**Calculated density and minimum direct gap for crystals that contain zinc**

For 9 crystals that contain zinc, density and minimum direct gap were calculated with LDA+U using Quantum ESPRESSO. The results are tabulated below.

\begin{tabular}{lrrr}
\hline
crystal & structure & density (g/cm³) & minimum direct gap (eV) \\
\hline
Mg5ZnO6 & P-6m2 & 3.650 & 3.1 \\
MgZnSe2 & P6\_3mc & 4.380 & 1.7 \\
Mg3ZnO4 & Pm-3m & 4.601 & 3.7 \\
MgZnTe2 & P6\_3mc & 4.826 & 1.3 \\
MgZn3O4 & Pm & 5.138 & 1.8 \\
MgZnO2 & P4/mmm & 5.468 & 3.2 \\
MgZnO2 & Pmmn & 5.480 & 3.4 \\
Zn2SiO4 & spinel & 5.639 & 3.1 \\
ZnO & wurtzite & 5.894 & 1.2 \\
\hline
\end{tabular}

ZnO has the highest density in the table, 5.894 g/cm³. The lowest density, 3.650 g/cm³, belongs to Mg5ZnO6. No clear link between the minimum direct gap and the density appears here.